## Effective hole mass and band gap for crystals of space group Cm

The calculations covered 6 crystals of space group Cm. They were done in SIESTA with PBE. The table records the effective hole mass and band gap for each. We did not relax the structures here. That had been done earlier with PBEsol.

| crystal | hole mass (mₑ) | band gap (eV) |
|---|---|---|
| Al8AsP7 | 0.310 | 0.604 |
| Ga3In2As3P2 | 0.101 | 0.597 |
| Y3Al5N8 | 1.908 | 1.884 |
| Cd4TeSeS2 | 0.266 | 0.644 |
| Y2AlGa2N5 | 0.565 | 1.823 |
| Al7AsP6 | 0.335 | 1.461 |

Effective hole mass and band gap tended to rise together. A larger effective hole mass usually came with a larger band gap. Al8AsP7 went against this. Its effective hole mass was larger than that of Cd4TeSeS2 (0.310 mₑ against 0.266 mₑ). Yet its band gap was smaller: 0.604 eV against 0.644 eV.

The mean band gap was 0.887 eV for the 3 crystals that contain phosphorus. It was 1.450 eV for all other crystals. Y3Al5N8 had the largest band gap in the table, 1.884 eV. Ga3In2As3P2 had the smallest, 0.597 eV.